This section reports calculated values of the distance to the site's neighbours and change in volume per atom for 14 point defects in crystals that contain bismuth. All calculations were carried out in VASP at the PBE level.

| crystal | crystal structure | defect | mean distance to neighbours (Å) | change in volume (%) |
|---|---|---|---|---|
| In3BiO6 | R3 | Pb-doped, cell of 30 atoms | 2.413 | 2.34 |
| Bi2SeO2 | I4/mmm | Br-doped, cell of 25 atoms | 3.620 | 1.49 |
| Na3Li3Bi2 | P-6m2 | 16.7% Zn | 3.251 | 0.84 |
| GaInBiAs | Pmm2 | 12.5% Sn | 2.828 | 0.72 |
| LiBiF6 | R-3 | Mo-doped, cell of 32 atoms | 1.864 | 0.06 |
| CsBi2 | cubic Laves | Cd-doped, cell of 24 atoms | 3.472 | -0.29 |
| Au4PbBi | I-4m2 | In-doped, −0.8% biaxial strain in the (001) plane, cell of 24 atoms | 3.366 | -0.67 |
| ScFe2BiO6 | R3 | Ni-doped, cell of 40 atoms | 1.987 | -0.92 |
| BaMg2Bi2 | P-3m1 | La-doped, cell of 30 atoms | 3.434 | -1.15 |
| YBi2ClO4 | P4/mmm | Ti-doped, cell of 32 atoms | 1.948 | -1.55 |
| In3TlBi3Sb | Amm2 | 16.7% Zn | 2.935 | -1.89 |
| K6BiSbS8 | Cm | 16.7% Sr | 3.629 | -2.03 |
| PdBi | NiAs type | 25% Sb | 2.823 | -2.33 |
| LuYBiAs | R3m | 25% S | 2.987 | -4.17 |

Within this set, the distance to the site's neighbours shows no evident dependence on the change in volume per atom. A comparison of group means shows that the 4 crystals that contain oxygen average 2.492 Å in distance to the site's neighbours, and the others 3.059 Å.